Scope: 9 crystals that contain titanium. Quantities: basal-plane phonon-limited resistivity at 300 K and formation energy. Method: PBEsol, run in the unnamed plane-wave code. The column for mean atomic mass follows directly from each formula and involves no calculation of the crystal.

```
crystal            basal-plane phonon-limited resistivity at 300 K (μΩ cm)  formation energy (eV/atom)  mean atomic mass (u)
TiW3N4 (P-6m2)                                                        19.0                       -0.75                    82
Hf2TiC3 (P-3m1)                                                       15.2                       -0.94                    73
Ti2W3N5 (P-6m2)                                                       40.2                       -1.01                    72
TiNbCu (P4/nmm)                                                       19.1                       -0.09                    68
Zr2HfTiN4 (I-4m2)                                                     18.5                       -1.88                    58
Ti2Ge (P-62m)                                                         83.6                       -0.69                    56
TiMoC (I4_1md)                                                        65.3                       -0.45                    52
TiMoN2 (P6_3/mmc)                                                     57.0                       -1.14                    43
KSrTi2O6 (P4/mmm)                                                     55.9                       -2.80                    32
```

Crystals with a higher mean atomic mass mostly have a lower basal-plane phonon-limited resistivity at 300 K. Compare Ti2Ge and KSrTi2O6. The mean atomic mass is 56 u for Ti2Ge and 32 u for KSrTi2O6, and the basal-plane phonon-limited resistivity at 300 K is 83.6 μΩ cm for Ti2Ge and 55.9 μΩ cm for KSrTi2O6. The crystal with the higher mean atomic mass thus has the higher basal-plane phonon-limited resistivity at 300 K, against the tendency. Ti2W3N5 also runs against the tendency. Its mean atomic mass is higher than that of Zr2HfTiN4 (72 u against 58 u), yet its basal-plane phonon-limited resistivity at 300 K is higher than that of Zr2HfTiN4 (40.2 μΩ cm against 18.5 μΩ cm). Of all entries, Ti2Ge has the highest basal-plane phonon-limited resistivity at 300 K (83.6 μΩ cm). The lowest belongs to Hf2TiC3 (15.2 μΩ cm).